### Density and formation energy for a set of crystals that contain arsenic

Calculated values of the density and formation energy follow for 13 crystals that contain arsenic. The method is PBE, and the program is VASP 6.6.1.

| crystal | density (g/cm³) | formation energy (eV/atom) |
|---|---|---|
| Mg8As4Br3Cl (R-3m) | 3.47 | -0.9016 |
| AlGa3AsP3 (Amm2) | 3.90 | -0.4386 |
| Al6GaBiAs6 (R3m) | 4.25 | -0.3609 |
| AlGa2As3 (P6_3mc) | 4.57 | -0.3838 |
| AsS (rock salt) | 4.61 | 0.2397 |
| Ga5As4P (I-4m2) | 4.88 | -0.3551 |
| Ga4SbAs2P (Amm2) | 4.92 | -0.2729 |
| Ga4In4Sb4AsP3 (P3m1) | 5.06 | -0.1865 |
| CdGeAs2 (I-42d) | 5.26 | -0.0921 |
| Ga4In2As5N (Cm) | 5.36 | -0.1542 |
| InBSbAs (Pm) | 5.72 | 0.2381 |
| AlCoCuAs (Pmn2_1) | 6.66 | -0.1812 |
| Cu8SbAs3 (Amm2) | 7.87 | 0.0245 |

The density ranges from 3.47 g/cm³ for Mg8As4Br3Cl to 7.87 g/cm³ for Cu8SbAs3. The formation energy and the density tend to rise together. AsS and AlCoCuAs run against this tendency. AsS has the higher formation energy, 0.2397 eV/atom against -0.1812 eV/atom, but its density, 4.61 g/cm³, is lower than the 6.66 g/cm³ of AlCoCuAs.